This screening covered 12 point defects in crystals that contain oxygen. Their distance to the site's neighbours and change in volume per atom were computed with CHGNet 0.3.0+D3(BJ) in the chgnet package and are collected in the table.

| crystal | crystal structure | defect | mean distance to neighbours (Å) | change in volume (%) |
|---|---|---|---|---|
| Ba5SrO6 | C2/m | Rb-doped, cell of 24 atoms | 2.90 | 0.6 |
| ScAlO3 | Pnma | 8.33% As | 2.65 | 23.7 |
| ScTaO4 | I4_1md | W-doped, cell of 36 atoms | 2.01 | 0.0 |
| Y2O3 | R-3c | Ti-doped, cell of 30 atoms | 2.08 | −3.5 |
| Gd2SeO2 | P-3m1 | 25% F | 2.37 | 0.4 |
| AlIn2Cu3O6 | C2/m | Pb-doped, cell of 36 atoms | 2.43 | 1.9 |
| Ba2LaNbO6 | C2/m | 8.33% Cl | 2.66 | 5.3 |
| MgZn3O4 | P3m1 | 5.56% Ag | 2.25 | 1.4 |
| ZnSb2O4 | P4_2/mbc | Sn-doped, cell of 28 atoms | 2.13 | −2.4 |
| MgHfTiO5 | Amm2 | Ta-doped, cell of 48 atoms | 2.00 | −0.2 |
| Ca3WO6 | P2_1/c | 4.17% Cl | 2.52 | 3.0 |
| MgVO3 | Cmcm | Fe-doped, cell of 40 atoms | 1.75 | 0.2 |

The change in volume per atom ranges from −3.5 % for Ti-doped Y2O3 to 23.7 % for ScAlO3 with 8.33% As. In this set, a larger distance to the site's neighbours generally comes with a larger change in volume per atom, although the relation is not strict. The rule does not hold for every pair. Although Rb-doped Ba5SrO6 has the larger distance to the site's neighbours (2.90 Å, compared with 2.52 Å for Ca3WO6 with 4.17% Cl), its change in volume per atom of 0.6 % is smaller than the 3.0 % of Ca3WO6 with 4.17% Cl. The same kind of exception appears for Ti-doped Y2O3 and Fe-doped MgVO3. With 2.08 Å, Ti-doped Y2O3 has a larger distance to the site's neighbours than Fe-doped MgVO3, which has 1.75 Å. Even so, the change in volume per atom of Ti-doped Y2O3 (−3.5 %) is smaller than that of Fe-doped MgVO3 (0.2 %). With almost equal distance to the site's neighbours, 2.65 Å for ScAlO3 with 8.33% As and 2.66 Å for Ba2LaNbO6 with 8.33% Cl, the two crystals still differ clearly in change in volume per atom: 23.7 % and 5.3 %.